## Lattice parameter c and Debye temperature in a set of crystals of space group R3c

Using the unnamed code with PBEsol, the lattice parameter c and Debye temperature of 9 crystals of space group R3c were calculated, and they are listed in the following table.

```
crystal  c (Å)  elastic Debye temperature (K)
TaAgS3   16.86                         201.79
GaInS3   17.02                         282.35
HfCdO3   14.38                         414.16
YInO3    14.74                         425.19
CrSbO3   13.58                         448.28
ZnSnO3   14.01                         497.21
ScInO3   14.42                         511.77
MgHfO3   14.18                         520.15
ScGaO3   13.74                         592.62
```

As a tendency, the Debye temperature decreases as the lattice parameter c increases, so crystals with a larger lattice parameter c mostly show a lower Debye temperature. MgHfO3 and CrSbO3 break the pattern. The lattice parameter c is 14.18 Å for MgHfO3 and 13.58 Å for CrSbO3, yet the Debye temperature of MgHfO3, 520.15 K, is higher than the 448.28 K of CrSbO3. The highest Debye temperature belongs to ScGaO3, at 592.62 K, while TaAgS3 has the lowest, at 201.79 K.